## Volume per atom and elastic constant C33 of crystals of space group P4/mmm

Here are 15 crystals of space group P4/mmm with their volume per atom and elastic constant C33. The values were calculated with SevenNet-l3i5, using SevenNet.

<table>
<tr><th>crystal</th><th>volume per atom (Å³)</th><th>C33 (GPa)</th></tr>
<tr><td>VCrN2</td><td>8.807</td><td>499</td></tr>
<tr><td>TiTaC2</td><td>10.765</td><td>668</td></tr>
<tr><td>Co2NiPt</td><td>12.191</td><td>353</td></tr>
<tr><td>GaNi5As</td><td>12.337</td><td>190</td></tr>
<tr><td>KGdRu2O6</td><td>12.367</td><td>260</td></tr>
<tr><td>Ba2TiMnO6</td><td>12.983</td><td>215</td></tr>
<tr><td>TaRuPb2O6</td><td>13.323</td><td>293</td></tr>
<tr><td>CaHf2SnO6</td><td>14.014</td><td>331</td></tr>
<tr><td>BaHf2PbO6</td><td>14.607</td><td>309</td></tr>
<tr><td>VAl2Ge</td><td>14.996</td><td>143</td></tr>
<tr><td>Ga4AgPt</td><td>19.678</td><td>63</td></tr>
<tr><td>BaMnCu2</td><td>19.771</td><td>126</td></tr>
<tr><td>BaSc4Si3</td><td>24.217</td><td>95</td></tr>
<tr><td>Cd2TeS</td><td>24.991</td><td>106</td></tr>
<tr><td>InAgSe</td><td>30.174</td><td>31</td></tr>
</table>

TiTaC2 has the highest elastic constant C33 in the table, at 668 GPa. The lowest elastic constant C33 belongs to InAgSe, at 31 GPa. The volume per atom and the elastic constant C33 mostly move in opposite directions here, with a larger volume per atom usually meaning a lower elastic constant C33. Compare CaHf2SnO6 with GaNi5As: the volume per atom is 14.014 Å³ for CaHf2SnO6 and 12.337 Å³ for GaNi5As, so CaHf2SnO6 has the larger volume per atom. Even so, its elastic constant C33 of 331 GPa is higher than the 190 GPa of GaNi5As.